We report the calculated Fermi velocity and maximum atomic spin moment of 16 crystals that contain manganese. All values come from PW91 runs in FLEUR. These calculations start from structures relaxed with PBEsol.

```
crystal     structure  mean Fermi velocity (×10⁵ m/s)  max. spin moment of an atom (μB)
MnPd2Ge       Heusler                           5.672                              3.71
NbMnAs2         P-3m1                           2.996                              2.24
MnFeCo           Fmm2                           2.431                              2.20
Mn2TeSe         P-4m2                           2.244                              4.21
MnCo2Si       Heusler                           5.193                              2.90
MnMo             Cmmm                           4.335                              1.54
MgMnBi   half-Heusler                           2.449                              3.60
MnCo3          P4/mmm                           2.024                              2.81
TaMnH            Amm2                           4.921                              1.52
MnCoNi2          Pmmm                           2.251                              2.67
ScZrVMn          Pmmm                           2.480                              1.87
Mn2TeS           P3m1                           1.595                              4.22
MnFe2       CdI2 type                           2.932                              0.00
MnPtSn   half-Heusler                           5.119                              3.62
MnGaCo2       Heusler                           1.956                              2.62
MnNi2Sn       Heusler                           4.465                              3.49
```

The maximum atomic spin moment and the Fermi velocity show no clear relation in this table. The maximum atomic spin moment spans from 0.00 μB for MnFe2 to 4.22 μB for Mn2TeS.